The values of degree of spin polarisation near the Fermi level, maximum atomic spin moment and density of states near the Fermi level in this table are calculated, not measured. They come from LDA runs in Quantum ESPRESSO for 6 crystals that contain silver. Structures were relaxed beforehand with PBEsol. The mean atomic mass is not a calculated result. It follows from the formula.

```
crystal,structure,mean atomic mass (u),degree of spin polarisation (%),max. spin moment of an atom (μB),DOS within 0.2 eV of the Fermi level (states/eV per atom)
Mn3Zn5Ag2,P4/mmm,70.75,37.1,2.73,0.547
Mn3Cu5Ag2,P4/mmm,69.83,57.5,3.24,0.659
CoCuAgSn,F-43m,87.26,21.4,0.40,0.714
LaMnAg2,P4/mmm,102.40,21.7,3.82,0.760
Ni3Ag4,I4/mmm,86.79,40.2,0.51,0.909
Ni2CuAgPd2,Amm2,83.61,50.6,0.54,1.237
```

Sorting by degree of spin polarisation near the Fermi level roughly sorts by mean atomic mass in the opposite direction. The match is not exact. LaMnAg2 has a higher degree of spin polarisation near the Fermi level than CoCuAgSn, at 21.7 % against 21.4 %. Yet its mean atomic mass is higher, at 102.40 u against 87.26 u. Of all entries, Mn3Cu5Ag2 shows the highest degree of spin polarisation near the Fermi level (57.5 %). The lowest degree of spin polarisation near the Fermi level belongs to CoCuAgSn (21.4 %).